With r2SCAN in VASP 6.6.1, the effective electron mass and band gap were calculated for 8 crystals that contain lead. The table collects the results. All structures were first relaxed with PBEsol, and these relaxed structures were used here. Mean atomic masses are derived from the formulas and do not come from the calculations.

| crystal | electron mass (mₑ) | mean atomic mass (u) | band gap (eV) |
|---|---|---|---|
| ScTaPb2O6 (Amm2) | 1.054 | 73.63 | 3.193 |
| Ag2PbS2 (P-3m1) | 0.178 | 97.41 | 0.571 |
| Pb2Sb3AsO12 (P312) | 0.417 | 58.14 | 2.369 |
| Si9GePb2C12 (P3m1) | 0.593 | 36.83 | 2.133 |
| Ge3PbS4 (Cm) | 0.220 | 69.17 | 0.670 |
| Si5PbN8 (Pm) | 0.569 | 32.83 | 1.957 |
| TiSnPb2S6 (Amm2) | 1.096 | 77.33 | 1.323 |
| ZnPb4Te3S2 (C2/m) | 0.198 | 134.11 | 0.299 |

The largest effective electron mass in the table belongs to TiSnPb2S6, at 1.096 mₑ, and the smallest to Ag2PbS2, at 0.178 mₑ. Crystals with a larger effective electron mass mostly have a larger band gap as well, though the rule does not hold for every pair. For TiSnPb2S6 and Pb2Sb3AsO12 the tendency is reversed: effective electron mass 1.096 mₑ against 0.417 mₑ, band gap 1.323 eV against 2.369 eV, so TiSnPb2S6 has the larger effective electron mass but the smaller band gap. Calculations of this kind do not show whether all of these crystals can be made. Some of them exist only on paper.